## Calculated band gap and volume per atom for crystals of space group I-4m2

This table covers 6 crystals of space group I-4m2. It gives their band gap and volume per atom, calculated with PBEsol+D3. The program was SIESTA 5.4.2. The mean atomic mass is taken directly from the formula.

```
crystal    mean atomic mass (u)  band gap (eV)  volume per atom (Å³)
Al3As2P                      44           1.36                22.094
RbMg2AsSe                    58           0.58                31.610
Ga3In2P5                     59           1.19                22.163
GaIn2P3                      65           0.94                23.520
GaIn2As3                     87           0.00                26.388
GaIn2Sb3                    111           0.00                32.486
```

The mean band gap is 1.16 eV for the 3 crystals that contain phosphorus, and 0.19 eV for the rest. In most cases a larger band gap goes with a smaller volume per atom. This is a tendency, not a law. An exception: RbMg2AsSe has a larger band gap than GaIn2As3 (0.58 eV against 0.00 eV). Its volume per atom is larger all the same (31.610 Å³ against 26.388 Å³).